## Lattice parameter a, density and minimum direct gap of crystals with the rock-salt structure

Each row gives one of 6 crystals with the rock-salt structure. The columns hold the lattice parameter a, density and minimum direct gap, as calculated with PW91 in Quantum ESPRESSO 7.5.

| crystal | a (Å) | density (g/cm³) | minimum direct gap (eV) |
|---|---|---|---|
| KI | 7.172 | 2.989 | 3.87 |
| RbI | 7.476 | 3.376 | 3.80 |
| NaI | 6.531 | 3.575 | 3.58 |
| LiI | 6.017 | 4.081 | 4.26 |
| AgCl | 5.595 | 5.435 | 2.91 |
| AgI | 6.145 | 6.721 | 2.27 |

Where the lattice parameter a is larger, the density is mostly lower. RbI and KI do not fit the tendency. The lattice parameter a is 7.476 Å for RbI and 7.172 Å for KI. The density is 3.376 g/cm³ for RbI and 2.989 g/cm³ for KI, so the density of RbI is higher. Along LiI 4.081 g/cm³, NaI 3.575 g/cm³, KI 2.989 g/cm³, RbI 3.376 g/cm³, only one element changes, each time to the next one down its group. The density goes up at some steps and down at others.